Here we summarize PBEsol calculations in the unnamed code of the defect formation energy and density of states near the Fermi level for 17 germanium interstitials.

| crystal | crystal structure | defect | defect formation energy (eV) | DOS within 0.4 eV of the Fermi level (states/eV per atom) |
|---|---|---|---|---|
| Zr5TaGe4 | P4/m | Ge interstitial, cell of 31 atoms | 0.2 | 0.5 |
| Si5Ge5SnC | Pm | Ge interstitial, cell of 25 atoms | 0.7 | 0.1 |
| MgGeSbN | P3m1 | Ge interstitial, cell of 37 atoms | 0.9 | 0.1 |
| Si3Ge7C4 | R3m | Ge interstitial, cell of 43 atoms | 1.0 | 0.2 |
| Ge2Sn3C | P3m1 | Ge interstitial, cell of 25 atoms | 1.3 | 0.3 |
| Si4GeSn5 | R3m | Ge interstitial, cell of 31 atoms | 1.3 | 0.4 |
| Si4Ge3SnC2 | Cm | Ge interstitial, cell of 31 atoms | 1.9 | 0.1 |
| Th2SiGe | Pmc2_1 | Ge interstitial, cell of 33 atoms | 1.9 | 0.7 |
| Si8Ge5Sn | R3m | Ge interstitial, cell of 43 atoms | 2.0 | 0.1 |
| SiGe6Sn | P3m1 | Ge interstitial, cell of 33 atoms | 2.1 | 0.2 |
| Ge | R-3 | Ge interstitial, cell of 33 atoms | 2.1 | 0.3 |
| SiGe3Sn2 | P3m1 | Ge interstitial, cell of 25 atoms | 2.2 | 0.2 |
| SiGe2Sn | Pmn2_1 | Ge interstitial, cell of 33 atoms | 2.9 | 0.2 |
| PdGe | Pnma | Ge interstitial, cell of 33 atoms | 2.9 | 0.3 |
| Pt2SiGe | Pmc2_1 | Ge interstitial, cell of 33 atoms | 3.9 | 0.3 |
| Si4GeC3 | Amm2 | Ge interstitial, cell of 49 atoms | 4.2 | 0.1 |
| Si6GeC5 | Pmm2 | Ge interstitial, cell of 49 atoms | 4.7 | 0.1 |

Across the table, the density of states near the Fermi level does not follow the defect formation energy in any obvious way. Of all the crystals listed, the Ge interstitial in Si6GeC5 has the highest defect formation energy (4.7 eV) and the Ge interstitial in Zr5TaGe4 the lowest (0.2 eV). Defects are taken as neutral, and atoms removed or added are exchanged with the pure elements.